**On the substitution energy, change in volume per atom and density of states near the Fermi level of zinc-doped crystals**

For 13 zinc-doped crystals we list here the substitution energy, change in volume per atom and density of states near the Fermi level, which were obtained from calculations with PBEsol, carried out in the unnamed plane-wave code.

<table>
<tr><th>crystal</th><th>crystal structure</th><th>defect</th><th>substitution energy (eV)</th><th>change in volume (%)</th><th>DOS within 0.4 eV of the Fermi level (states/eV per atom)</th></tr>
<tr><td>IrO2</td><td>rutile</td><td>Zn-doped, cell of 24 atoms</td><td>-0.86</td><td>0.1</td><td>0.5</td></tr>
<tr><td>Cu2GeS3</td><td>Imm2</td><td>Zn-doped, cell of 30 atoms</td><td>-0.34</td><td>1.3</td><td>0.1</td></tr>
<tr><td>V3Cu2</td><td>I4/mmm</td><td>Zn-doped, cell of 25 atoms</td><td>-0.10</td><td>0.6</td><td>0.8</td></tr>
<tr><td>TiAlCu2</td><td>Heusler</td><td>Zn-doped, cell of 32 atoms</td><td>0.40</td><td>-0.4</td><td>0.4</td></tr>
<tr><td>Co2B</td><td>I4/mcm</td><td>Zn-doped, cell of 24 atoms</td><td>0.60</td><td>1.1</td><td>1.0</td></tr>
<tr><td>LaFeSi</td><td>P4/nmm</td><td>Zn-doped, cell of 24 atoms</td><td>0.72</td><td>0.7</td><td>0.8</td></tr>
<tr><td>La4InTe3</td><td>I4/mmm</td><td>Zn-doped, cell of 32 atoms</td><td>0.77</td><td>-0.8</td><td>0.6</td></tr>
<tr><td>W4Si7Ge</td><td>Amm2</td><td>Zn-doped, cell of 36 atoms</td><td>0.94</td><td>0.3</td><td>0.2</td></tr>
<tr><td>AlCo</td><td>CsCl type</td><td>Zn-doped, cell of 32 atoms</td><td>1.05</td><td>0.0</td><td>0.4</td></tr>
<tr><td>AlNi7</td><td>Fm-3m</td><td>Zn-doped, cell of 32 atoms</td><td>1.10</td><td>0.0</td><td>1.3</td></tr>
<tr><td>AlFeCo2</td><td>Heusler</td><td>Zn-doped, cell of 32 atoms</td><td>1.15</td><td>-0.2</td><td>0.4</td></tr>
<tr><td>Al3Co</td><td>P4/mmm</td><td>Zn-doped, cell of 32 atoms</td><td>1.47</td><td>1.1</td><td>0.5</td></tr>
<tr><td>NiSi</td><td>Pmmn</td><td>Zn-doped, cell of 32 atoms</td><td>2.37</td><td>1.5</td><td>0.3</td></tr>
</table>

Among these crystals the density of states near the Fermi level is highest for Zn-doped AlNi7, at 1.3 states/eV per atom, and lowest for Zn-doped Cu2GeS3, at 0.1 states/eV per atom. As far as this set of crystals is concerned, the density of states near the Fermi level gives no clear indication of the change in volume per atom. The defects considered here are neutral, and their energies refer to atoms exchanged with the pure elements.